### Table of formation energy and mean nearest-neighbour distance for crystals that contain oxygen

For 8 crystals that contain oxygen, formation energy and mean nearest-neighbour distance were calculated with SevenNet-l3i5 in SevenNet and are given in the table. Mean atomic masses were taken from the formulas and were not a result of the calculations.

| crystal | structure | mean atomic mass (u) | formation energy (eV/atom) | mean nearest-neighbour distance (Å) |
|---|---|---|---|---|
| Ba3Nb2SnO9 | P-3m1 | 57 | -2.554 | 2.21 |
| ZrHfPb2O6 | I4/m | 78 | -2.492 | 2.21 |
| Ca2RuSnO6 | P4/mmm | 40 | -1.831 | 2.14 |
| CaLaAlO4 | I4mm | 39 | -3.192 | 2.07 |
| CuSnO3 | R32 | 46 | -1.068 | 2.05 |
| Mg2ZrTiO6 | P4/mcc | 28 | -2.665 | 2.05 |
| Zr3TiO8 | C222 | 37 | -3.244 | 2.03 |
| YMg4NbO8 | I-4 | 29 | -2.642 | 1.93 |

Where the mean nearest-neighbour distance was larger, the mean atomic mass was mostly higher too. CaLaAlO4 and CuSnO3 did not fit the tendency. CaLaAlO4 had the larger mean nearest-neighbour distance, 2.07 Å against 2.05 Å, and still the lower mean atomic mass, 39 u against 46 u.